For 13 crystals of four elements we calculated the density and volume per atom with PET-OMat-S in UPET 0.3.1, and the table collects the results. Unlike the other columns, the mean atomic mass is fixed by the formula alone.

| crystal | density (g/cm³) | volume per atom (Å³) | mean atomic mass (u) |
|---|---|---|---|
| TiSnPb2O6 (P4/mmm) | 8.451 | 13.301 | 67.7 |
| CrRuCN (P-6m2) | 8.203 | 9.063 | 44.8 |
| ScRh6C2S2 (Pm) | 8.216 | 13.789 | 68.2 |
| Zr4Ti4Cu3Ag (I4mm) | 6.577 | 17.986 | 71.2 |
| Nb4BPTe2 (P-3m1) | 7.575 | 18.322 | 83.6 |
| GaInCu2O4 (P-3m1) | 6.084 | 12.816 | 47.0 |
| Mg4TeSeS2 (P2/m) | 3.674 | 20.785 | 46.0 |
| CoNiPt2Si2 (R3m) | 11.252 | 13.871 | 94.0 |
| Ta2NbV2C5 (Immm) | 9.734 | 10.521 | 61.7 |
| Ga2In2Sb3As (Cm) | 5.343 | 31.442 | 101.2 |
| Hf2TiVO8 (P-1) | 6.971 | 11.588 | 48.6 |
| ZnCr4CuSe8 (F-43m) | 5.559 | 20.669 | 69.2 |
| TaNbW2S8 (Cmmm) | 6.324 | 19.649 | 74.8 |

If you scan the volume per atom column, the top value belongs to Ga2In2Sb3As with 31.442 Å³ and the bottom value to CrRuCN with 9.063 Å³. In general, a higher density comes with a smaller volume per atom in this table, with some exceptions. Nb4BPTe2 and GaInCu2O4 go against the trend. Nb4BPTe2 has the higher density of the two (7.575 g/cm³ versus 6.084 g/cm³), but its volume per atom of 18.322 Å³ is larger than the 12.816 Å³ we get for GaInCu2O4. The mean atomic mass of Nb4BPTe2 is 83.6 u, against 47.0 u for GaInCu2O4. That is why Nb4BPTe2 is denser even though its atoms take up more room, since density is just mean atomic mass divided by volume per atom. CoNiPt2Si2 and CrRuCN break the pattern too. CoNiPt2Si2 has the higher density of the two (11.252 g/cm³ against 8.203 g/cm³), but its volume per atom of 13.871 Å³ is larger than the 9.063 Å³ of CrRuCN. Compare the mean atomic masses: 94.0 u for CoNiPt2Si2 and 44.8 u for CrRuCN. The heavier atoms of CoNiPt2Si2 more than make up for its larger volume per atom, and because density is mean atomic mass over volume per atom, that explains why CoNiPt2Si2 is denser. A quick split helps here: the 3 crystals that contain carbon come to 11.124 Å³ in mean volume per atom, the others to 18.043 Å³.